For 14 crystals of space group P-42m, the volume per atom, longitudinal speed of sound, Debye temperature and shear modulus were calculated with UPET at the PET-OMAD-S level. The results are given in the table.

| crystal | volume per atom (Å³) | longitudinal speed of sound (km/s) | elastic Debye temperature (K) | shear modulus (GPa) |
|---|---|---|---|---|
| Al6GaBN8 | 9.9 | 10.05 | 889.3 | 124 |
| Si5Ge2C | 17.7 | 6.93 | 480.8 | 50 |
| Al6GaBP8 | 19.1 | 7.62 | 533.8 | 49 |
| Si14GeSn | 20.9 | 7.01 | 475.1 | 45 |
| Si14GePb | 21.1 | 6.43 | 430.1 | 43 |
| Li2VCuS4 | 23.0 | 3.44 | 208.6 | 7 |
| Na2CaYCuS4 | 24.6 | 5.09 | 269.4 | 15 |
| AlGaIn2As4 | 25.4 | 4.36 | 268.0 | 29 |
| Mg3Sb2As2P2 | 26.3 | 3.92 | 139.8 | 6 |
| Cd4TeSe2S | 28.7 | 3.54 | 178.9 | 15 |
| In4SbAs2P | 29.0 | 3.94 | 228.6 | 24 |
| Ga2In2Sb3P | 29.1 | 3.83 | 221.1 | 23 |
| AlGaIn2Sb4 | 31.6 | 3.74 | 218.6 | 23 |
| Ag2HgI4 | 36.5 | 1.80 | 91.3 | 5 |

The extremes of the shear modulus are given by Al6GaBN8 with 124 GPa at the upper end and by Ag2HgI4 with 5 GPa at the lower end. A higher Debye temperature is, in most cases, accompanied by a higher shear modulus. Na2CaYCuS4 goes against this: its Debye temperature is higher than that of In4SbAs2P (269.4 K against 228.6 K), yet its shear modulus is lower (15 GPa against 24 GPa). For the 4 entries that contain aluminium, the shear modulus averages 56 GPa. The remaining entries average 23 GPa.